Below are maximum zone-centre phonon frequency without LO shift, formation energy, mean nearest-neighbour distance and band gap for 13 crystals that contain zirconium, as obtained from calculations with r2SCAN in the unnamed code.

| crystal | max. phonon at Γ, no LO shift (cm⁻¹) | formation energy (eV/atom) | mean nearest-neighbour distance (Å) | band gap (eV) |
|---|---|---|---|---|
| MgZrF6 (R-3) | 655.2 | -3.9709 | 1.983 | 7.6 |
| Zr2HfTiO8 (C222) | 820.2 | -3.6047 | 2.010 | 3.4 |
| Ba2ZrSnO6 (Fm-3m) | 776.2 | -3.0569 | 2.248 | 4.8 |
| ZrHfGe2O8 (I-4) | 797.1 | -2.8156 | 1.832 | 4.7 |
| ZrHfPb2O6 (P4/mmm) | 761.8 | -2.6900 | 2.240 | 2.9 |
| PbZrO3 (cubic perovskite) | 546.3 | -2.6588 | 2.252 | 2.9 |
| ZrS2 (Pca2_1) | 375.5 | -1.7310 | 2.540 | 1.3 |
| Zr2TiNbN4 (P4/mmm) | 548.4 | -1.6943 | 2.234 | 0.0 |
| ZrAs (P6_3/mmc) | 259.8 | -1.3452 | 2.706 | 0.0 |
| ZrNbN (P3m1) | 506.2 | -1.1620 | 2.224 | 0.0 |
| ZrW3N4 (Pm-3m) | 502.5 | -0.2846 | 2.194 | 0.0 |
| ZrAl2W3C2 (P3m1) | 659.2 | -0.2079 | 2.301 | 0.0 |
| ZrW2 (cubic Laves) | 257.1 | -0.1412 | 2.853 | 0.0 |

The data show a tendency for maximum zone-centre phonon frequency without LO shift to decrease as formation energy increases: entries with a higher formation energy mostly have a lower maximum zone-centre phonon frequency without LO shift. Compared with ZrS2, ZrAl2W3C2 has a higher formation energy (-0.2079 eV/atom against -1.7310 eV/atom) but a higher maximum zone-centre phonon frequency without LO shift (659.2 cm⁻¹ against 375.5 cm⁻¹), contrary to the tendency. Averaged over the 3 entries that contain hafnium, the maximum zone-centre phonon frequency without LO shift is 793.0 cm⁻¹, compared with 508.6 cm⁻¹ for the rest.